## Calculated bulk modulus, maximum zone-centre phonon frequency without LO shift and minimum optical phonon frequency of crystals of space group P3m1

Using GFN1-xTB as implemented in tblite, we computed the bulk modulus, maximum zone-centre phonon frequency without LO shift and minimum optical phonon frequency of 14 crystals of space group P3m1. The table below summarizes these values. No calculation is needed for the mean atomic mass, which follows from the formula of each crystal.

```
crystal     bulk modulus (GPa)  max. phonon at Γ, no LO shift (cm⁻¹)  mean atomic mass (u)  min. optical phonon at Γ (cm⁻¹)
ZrW3Se5S3                55.38                                399.87                  94.5                             13.9
NbMo3Se4S4               50.61                                368.04                  68.7                             11.2
Ga6As5N                  60.92                                436.12                  67.2                             30.5
Ga3As2P                  60.69                                311.80                  65.0                             46.8
Al2Ga6As7P               55.44                                398.02                  64.2                             25.3
Al2Ga6As7N               61.99                                557.62                  63.2                             25.6
Al3In3AsP5               66.67                                390.82                  54.6                             27.5
Si2Ge3C                  90.59                                521.76                  47.7                             57.5
Al4As3P                  67.97                                413.83                  45.5                             40.4
Si5Ge2SnC4              125.94                                825.60                  37.7                             38.7
Al6SbP5                  70.61                                461.34                  36.5                             19.5
Al5InP6                  69.67                                406.75                  36.3                             40.1
Si2SnC5                 210.66                               1037.24                  29.4                             70.6
TiSi4C5                 192.25                                798.42                  22.0                             99.7
```

The bulk modulus and the mean atomic mass largely run against each other, so a higher bulk modulus mostly comes with a lower mean atomic mass. The trend does not hold for Ga6As5N and Al2Ga6As7P. Although the bulk modulus of Ga6As5N, 60.92 GPa, is higher than that of Al2Ga6As7P, 55.44 GPa, its mean atomic mass is higher, at 67.2 u against 64.2 u. The same kind of exception also appears for Si2Ge3C and Al5InP6, where the higher bulk modulus belongs to Si2Ge3C (90.59 GPa against 69.67 GPa) and yet the mean atomic mass of Si2Ge3C is higher, at 47.7 u compared with 36.3 u for Al5InP6.